## Density of states near the Fermi level and Fermi velocity of crystals of space group F-43m that contain silver

The table lists the density of states near the Fermi level and Fermi velocity of 13 crystals of space group F-43m that contain silver, all calculated with PBEsol in GPAW.

| crystal | DOS within 0.2 eV of the Fermi level (states/eV per atom) | mean Fermi velocity (×10⁵ m/s) |
|---|---|---|
| Cu2AgBi | 0.36 | 7.534 |
| MgZnAgSn | 0.46 | 10.364 |
| InNi2Ag | 0.61 | 5.596 |
| CaLiAlAg | 0.56 | 4.687 |
| ScAlCdAg | 0.38 | 6.395 |
| AlAgPtRu | 0.94 | 3.258 |
| InCu2Ag | 0.27 | 12.837 |
| MgZnAgPb | 0.47 | 10.544 |
| LiAlAgAu | 0.26 | 12.126 |
| LuYAgOs | 0.51 | 6.071 |
| ZnGaAgPt | 0.32 | 10.229 |
| LiInAgPd | 0.33 | 10.616 |
| AlNiAgRu | 1.08 | 2.502 |

The Fermi velocity spans from 2.502 ×10⁵ m/s for AlNiAgRu to 12.837 ×10⁵ m/s for InCu2Ag. The table shows a tendency for the density of states near the Fermi level to drop as the Fermi velocity rises. Compare MgZnAgPb and Cu2AgBi: the Fermi velocity is 10.544 ×10⁵ m/s for MgZnAgPb and 7.534 ×10⁵ m/s for Cu2AgBi, while the density of states near the Fermi level is 0.47 states/eV per atom and 0.36 states/eV per atom. Against the tendency, the density of states near the Fermi level of MgZnAgPb is higher. Among the 5 crystals that contain aluminium, the Fermi velocity averages 5.794 ×10⁵ m/s. Outside this group the average is 9.224 ×10⁵ m/s.

Some of these crystals exist only on paper, and calculations like these cannot show which of them can be made.